For 11 crystals of space group Aea2 that contain oxygen, the formation energy, maximum atomic spin moment and lattice parameter a were computed with PBE+U using VASP 6.6.1, and the results are given in the table. Unlike the other columns, the mean atomic mass is derived from the formula rather than from the calculations.

```
crystal     formation energy (eV/atom)  max. spin moment of an atom (μB)  a (Å)  mean atomic mass (u)
NbCr2O6                          -2.35                               2.7  5.349                  32.5
Sr3VCoO7                         -2.64                               2.9  5.452                  40.4
SrNb2V2O9                        -2.89                               1.9  5.636                  37.1
Sr3TaCoO7                        -2.95                               2.9  5.588                  51.2
Li5CoO4                          -1.95                               3.0  4.708                  15.8
Li4FeAgO4                        -1.72                               4.2  4.919                  25.5
Li5MnO4                          -2.09                               3.8  4.592                  15.4
Sr3MnCrO7                        -2.66                               3.0  5.478                  40.1
Sr3NbCoO7                        -2.85                               2.9  5.539                  43.9
SrNb2Ni2O9                       -2.29                               2.0  5.674                  38.2
MnCu5O4                          -0.82                               4.5  4.745                  43.7
```

At 4.5 μB, MnCu5O4 has the largest maximum atomic spin moment in the table, and SrNb2V2O9, at 1.9 μB, has the smallest. As a rule, though with some exceptions, the maximum atomic spin moment is smaller for crystals whose lattice parameter a is larger. Compared with NbCr2O6, Sr3TaCoO7 has a larger lattice parameter a (5.588 Å versus 5.349 Å) but a larger maximum atomic spin moment (2.9 μB versus 2.7 μB), contrary to the general pattern. Taken as a group, the 4 crystals that contain niobium average 2.4 μB in maximum atomic spin moment. The others average 3.5 μB. Although the lattice parameter a of Li5CoO4 (4.708 Å) is close to that of MnCu5O4 (4.745 Å), the two crystals differ markedly in maximum atomic spin moment, with 3.0 μB and 4.5 μB.